Change in volume per atom and distance to the site's neighbours in point defects in crystals that contain aluminium

Listed below are 15 point defects in crystals that contain aluminium with their change in volume per atom and distance to the site's neighbours, as computed with PET-OMat-S in UPET.

```
crystal     crystal structure                                             defect  change in volume (%)  mean distance to neighbours (Å)
Ta3AlC2              P6_3/mmc                                             25% Zn                   0.1                            3.006
ZnAl2                   P-3m1   12.5% Ga, −3% biaxial strain in the (0001) plane                   0.6                            2.837
Al5CuW2                  Cmmm  12.5% Cr, +1.6% biaxial strain in the (110) plane                  -0.2                            2.808
Al2SbAs                 P-4m2                         Te-doped, cell of 32 atoms                   1.5                            2.775
NbAl3Pt2               Pmc2_1                                             25% Pd                   0.1                            2.766
Al2CuPt                P4/mmm                                           12.5% Ir                  -0.4                            2.705
V3Al                    Pm-3n                                             25% Ga                  -0.3                            2.693
AlGa4InP6                  R3                         Pb-doped, cell of 24 atoms                   3.3                            2.647
AlGa3InAs5                R3m                         Cd-doped, cell of 30 atoms                   1.2                            2.637
Al3Co2                   C2/m                                           16.7% Fe                   0.0                            2.600
AlMo4S8                 F-43m                         Br-doped, cell of 26 atoms                   0.5                            2.493
La2AlGaO6                 R-3                         Ca-doped, cell of 30 atoms                  -0.7                            2.383
Li2VAlO4                 P2/m                         Hg-doped, cell of 32 atoms                   5.4                            2.315
Al2GaInN4                 I-4                         As-doped, cell of 32 atoms                   2.0                            2.085
AlGaPN                     Pm                                            16.7% C                  -0.1                            2.018
```

Of the crystals listed, Hg-doped Li2VAlO4 has the largest change in volume per atom (5.4 %) and Ca-doped La2AlGaO6 the smallest (-0.7 %). In this table the distance to the site's neighbours and the change in volume per atom show no clear relation. The 3 crystals that contain indium have a mean change in volume per atom of 2.2 %, the others a mean of 0.5 %.